## Volume per atom and formation energy, computed for crystals that contain selenium

So what's in the table: 8 crystals that contain selenium, with volume per atom and formation energy for each, worked out using PBE in SIESTA.

| crystal | structure | volume per atom (Å³) | formation energy (eV/atom) |
|---|---|---|---|
| MgHgTeSe | Pmm2 | 31.5 | −0.672 |
| Pb8TeSe6S | P2/m | 30.9 | −0.596 |
| KNbSe3 | R3m | 28.2 | −0.882 |
| TaInSe4 | Cmmm | 26.8 | −0.454 |
| Cd3HgSeS3 | Pm | 26.7 | −0.626 |
| Mg5ZnHg2Se4S4 | P1 | 26.0 | −1.001 |
| WSeO2 | P4/mmm | 18.4 | −1.415 |
| FeCo8Se4S4 | I4/mmm | 15.0 | −0.277 |

FeCo8Se4S4 has the highest formation energy here, −0.277 eV/atom. At the other end is WSeO2, with −1.415 eV/atom. Between volume per atom and formation energy there's no clear relation in this table.